This entry collects 7 crystals of space group Amm2 that contain antimony. For each one, the volume per atom, lattice parameter c and lattice parameter b were calculated with r2SCAN+D3(BJ)-ATM, and the runs were done in the unnamed plane-wave code.

| crystal | volume per atom (Å³) | c (Å) | b (Å) |
|---|---|---|---|
| In8Ge2Sb4SeS | 31.58 | 12.664 | 8.929 |
| AlGa2InSb4 | 30.16 | 12.469 | 8.797 |
| In4SbAs2P | 29.09 | 12.301 | 8.710 |
| Ga3InSb3As | 28.55 | 12.227 | 8.650 |
| GaIn3SbAs3 | 28.35 | 12.212 | 8.628 |
| Al4SbAs2P | 23.57 | 11.463 | 8.118 |
| Ga4SbAs2P | 23.33 | 11.418 | 8.088 |

- At 8.929 Å, In8Ge2Sb4SeS tops the table in lattice parameter b, while Ga4SbAs2P sits at the bottom with 8.088 Å.
- The order by lattice parameter b matches the order by volume per atom exactly, crystal for crystal.
- For the 3 entries that contain phosphorus, the lattice parameter b averages 8.305 Å. For all other entries the average is 8.751 Å.
- Consider Al4SbAs2P 8.118 Å, Ga4SbAs2P 8.088 Å, In4SbAs2P 8.710 Å. Only one element differs between neighbours, moving down a group, and the lattice parameter b changes direction along the way.